# Calculated mean nearest-neighbour distance, density and band gap of crystals that contain germanium

For 9 crystals that contain germanium we collect here the mean nearest-neighbour distance, density and band gap, obtained from calculations with LDA in SIESTA. It should be kept in mind that the mean atomic mass follows from the formula alone and is not a computed result. Band gaps calculated with LDA are usually smaller than measured ones.

| crystal | structure | mean nearest-neighbour distance (Å) | density (g/cm³) | mean atomic mass (u) | band gap (eV) |
|---|---|---|---|---|---|
| SiGe3O8 | P3m1 | 1.67 | 2.6 | 31.2 | 3.05 |
| ZrGeO4 | I4_1/a | 1.84 | 6.2 | 38.0 | 3.78 |
| Li2Be2GeS | P4mm | 2.36 | 2.9 | 22.8 | 0.51 |
| Ni2Ir2SiGe3 | Pm | 2.37 | 11.1 | 93.5 | 0.00 |
| SiGe | zinc blende | 2.39 | 4.0 | 50.4 | 0.54 |
| Si5Ge4Sn | R3m | 2.41 | 4.1 | 55.0 | 0.00 |
| GeSnS4 | P2/m | 2.47 | 4.4 | 53.3 | 0.44 |
| PtGe2 | Cmce | 2.57 | 10.9 | 113.4 | 0.00 |
| WSiGe | P4mm | 2.61 | 11.3 | 94.9 | 0.00 |

There is a general tendency for the mean atomic mass to be lower where the band gap is larger. One exception is ZrGeO4: its band gap of 3.78 eV is larger than that of Li2Be2GeS (0.51 eV), but its mean atomic mass, 38.0 u, is higher than the 22.8 u of Li2Be2GeS.